Calculated volume per atom and density are given here for 8 crystals of space group Cmcm that contain molybdenum. The method is PET-OMAD-S, and the program is UPET 0.3.1. Unlike the other columns, the mean atomic mass follows directly from the formula.

\begin{tabular}{lrrr}
\hline
crystal & volume per atom (Å³) & density (g/cm³) & mean atomic mass (u) \\
\hline
WMo2 & 15.5 & 13.459 & 125 \\
Pd3Mo2 & 14.7 & 11.580 & 102 \\
MoB & 10.2 & 8.717 & 53 \\
AlMoB & 11.5 & 6.458 & 45 \\
MoSi2 & 13.4 & 6.284 & 51 \\
WMoO6 & 14.0 & 5.580 & 47 \\
WMoO5 & 17.5 & 4.880 & 51 \\
MoO3 & 14.1 & 4.236 & 36 \\
\hline
\end{tabular}

Crystals with a higher mean atomic mass mostly have a higher density as well. The rule has exceptions. The tendency fails for WMoO5 and AlMoB. The mean atomic mass is 51 u for WMoO5 and 45 u for AlMoB. The density is 4.880 g/cm³ for WMoO5 and 6.458 g/cm³ for AlMoB, so that of WMoO5 is lower. WMoO5 is less dense than AlMoB despite its heavier atoms. The reason is the volume per atom. It is 17.5 Å³ for WMoO5 and 11.5 Å³ for AlMoB. Density equals the mean atomic mass divided by this volume. In the table, 3 crystals contain oxygen. Their mean density is 4.899 g/cm³, against 9.300 g/cm³ for the rest. At 13.459 g/cm³, WMo2 has the highest density in the table. At the other end stands MoO3, with 4.236 g/cm³.